This table collects 10 crystals that contain aluminium together with their formation energy and volume per atom. The values come from calculations with WC, run in SIESTA. You do not need a calculation for the mean atomic mass: it comes straight from the formula.

```
crystal    structure  formation energy (eV/atom)  volume per atom (Å³)  mean atomic mass (u)
Al3Cu     Cu3Au type                       −0.03                  14.8                 36.12
AlGa3Sb4         R3m                       −0.13                  29.3                 90.40
AlInSbAs          Pm                       −0.19                  29.0                 84.62
KAlGe         P4/nmm                       −0.27                  25.2                 46.24
AlIn3N4          R3m                       −0.44                  14.4                 53.43
AlGa7Pt4        Amm2                       −0.60                  17.5                107.95
Ti3AlC         Pm-3m                       −0.66                  14.3                 36.52
TiAlNiRu        P4mm                       −0.68                  13.2                 58.65
TaAlO4        I4_1md                       −3.04                  10.3                 45.32
Al2O3           C2/m                       −3.17                   9.5                 20.39
```

- As a general tendency, the volume per atom is larger where the formation energy is higher.
- Al3Cu and AlInSbAs go against this. With −0.03 eV/atom, Al3Cu has the higher formation energy (for AlInSbAs it is −0.19 eV/atom), but the volume per atom of Al3Cu, 14.8 Å³, is smaller than that of AlInSbAs, 29.0 Å³.
- The formation energy runs from −3.17 eV/atom for Al2O3 up to −0.03 eV/atom for Al3Cu.